### Films that contain tellurium, calculated minimum direct gap, ionisation energy and electron affinity

For 9 films that contain tellurium, the minimum direct gap, ionisation energy and electron affinity were calculated with PBEsol+D3(BJ) in GPAW. The values are given below. The calculations used structures previously relaxed with r2SCAN.

\begin{tabular}{lrrrrr}
\hline
crystal & crystal structure & film & minimum direct gap (eV) & ionisation energy (eV) & electron affinity (eV) \\
\hline
ZnHgTeSe(11-20) & P3m1 & 8.6 Å & 1.12 & 5.5 & 4.355 \\
MgHg2Te2S(11-20) & P3m1 & 6.7 Å & 1.11 & 5.4 & 4.259 \\
MgTe(110) & rock salt & 12.5 Å & 0.65 & 4.8 & 4.211 \\
Cd2TeSe(100) & P4/nmm & 8.3 Å & 0.91 & 4.9 & 3.943 \\
Cd3Te2Se(010) & Imm2 & 6.7 Å & 1.53 & 5.4 & 3.917 \\
B2Te5(100) & I4/m & 7.6 Å & 0.87 & 4.7 & 3.835 \\
Mg2Zn4Te3S3(010) & Cm & 12.4 Å & 1.72 & 5.5 & 3.793 \\
Ag4TeSe(010) & Pc & 4.3 Å & 1.45 & 5.1 & 3.716 \\
Zn2TeSe(11-20) & P3m1 & 4.2 Å & 2.72 & 5.8 & 3.108 \\
\hline
\end{tabular}

The minimum direct gap and the ionisation energy tend to increase together. Cd3Te2Se(010) and ZnHgTeSe(11-20) run against this. Cd3Te2Se(010) has the larger minimum direct gap (1.53 eV against 1.12 eV), but its ionisation energy, 5.4 eV, is lower than the 5.5 eV of ZnHgTeSe(11-20).